The table below contains 17 crystals of space group P3m1 that contain arsenic, together with their Young's modulus, lattice parameter a, elastic constant C13 and elastic constant C12 as calculated in VASP with PBE.

```
crystal      Young's modulus (GPa)  a (Å)  C13 (GPa)  C12 (GPa)
TaNbAsP                     278.85   3.37     141.27      101.9
InBAsN                      157.08   3.48      40.58       61.9
AlBAs2                      141.15   3.70      34.10       40.0
Ga3As2N                      90.44   3.81      38.93       58.1
Ga2BAs3                     119.97   3.85      33.36       41.0
Al2AsP                      106.07   3.96      35.74       50.3
Ga2AsP                      110.31   3.96      26.63       42.1
Ga3AlAs4                     97.99   4.05      25.27       39.5
Al2BSb2As                    96.07   4.05      30.93       34.3
Ga3In3AsP5                   91.06   4.08      31.64       37.7
Ga2InAs2P                    88.15   4.11      29.34       34.3
Al3GaIn2As6                  83.24   4.15      27.81       39.6
Al2GaSbAs2                   84.27   4.18      28.12       34.8
AlIn2As2P                    80.66   4.21      31.35       37.8
Al4Sb3As                     74.86   4.31      25.08       34.2
Cd2AsCl                      17.46   4.51      10.44       38.5
Cd2AsBr                      16.52   4.53       6.55       33.6
```

- The table shows a tendency for the lattice parameter a to be smaller in crystals whose Young's modulus is higher.
- An exception is found in Ga3AlAs4 and Ga3As2N: although the Young's modulus of Ga3AlAs4 is higher (97.99 GPa against 90.44 GPa), its lattice parameter a is larger than that of Ga3As2N (4.05 Å against 3.81 Å).
- Of all crystals listed, TaNbAsP has the highest Young's modulus (278.85 GPa), while Cd2AsBr has the lowest (16.52 GPa).